# Calculated minimum direct gaps of crystals that contain strontium

The table below lists the minimum direct gaps of 18 crystals that contain strontium, which I calculated with LDA in Quantum ESPRESSO. The crystal structures had been relaxed beforehand with a different method, r2SCAN. The mean atomic mass in the table is not a result of the calculations. It follows directly from the formula.

| crystal | structure | mean atomic mass (u) | minimum direct gap (eV) |
|---|---|---|---|
| SrPt2PbO6 | P-6m2 | 78.1 | 1.41 |
| Ba2SrHf3O9 | P4/mmm | 69.4 | 3.84 |
| Ba2SrO3 | Cmcm | 68.4 | 2.59 |
| SrTiPb2O6 | P4mm | 64.6 | 1.38 |
| Sr2PbO4 | I4/mmm | 63.8 | 1.74 |
| SrSn2PbO6 | P-6m2 | 62.8 | 2.46 |
| SrHfO3 | P4/mbm | 62.8 | 3.80 |
| SrWO4 | I4_1/a | 55.9 | 4.35 |
| SrCl2 | fluorite | 52.8 | 5.16 |
| Sr4Cl5F3 | P-43m | 48.7 | 4.76 |
| Sr2ZrSnO6 | P4/mbm | 48.1 | 2.90 |
| Sr2Ti3PbO9 | P4/mmm | 44.7 | 2.09 |
| SrHfAl2O6 | R32 | 41.6 | 3.79 |
| SrHfAl2O6 | P4/mmm | 41.6 | 2.73 |
| Sr2TiO4 | I4/mmm | 41.0 | 2.11 |
| Sr2NbAlO6 | P4/mmm | 39.1 | 1.08 |
| SrGe2O5 | P-1 | 39.1 | 2.47 |
| SrZrAl2O6 | R32 | 32.9 | 3.51 |

The minimum direct gap ranges from 1.08 eV for Sr2NbAlO6 up to 5.16 eV for SrCl2. I can make out no clear relation between minimum direct gap and mean atomic mass in this table. Of the crystals in the table, 5 contain lead. Their mean minimum direct gap is 1.82 eV, against 3.31 eV for the remaining ones.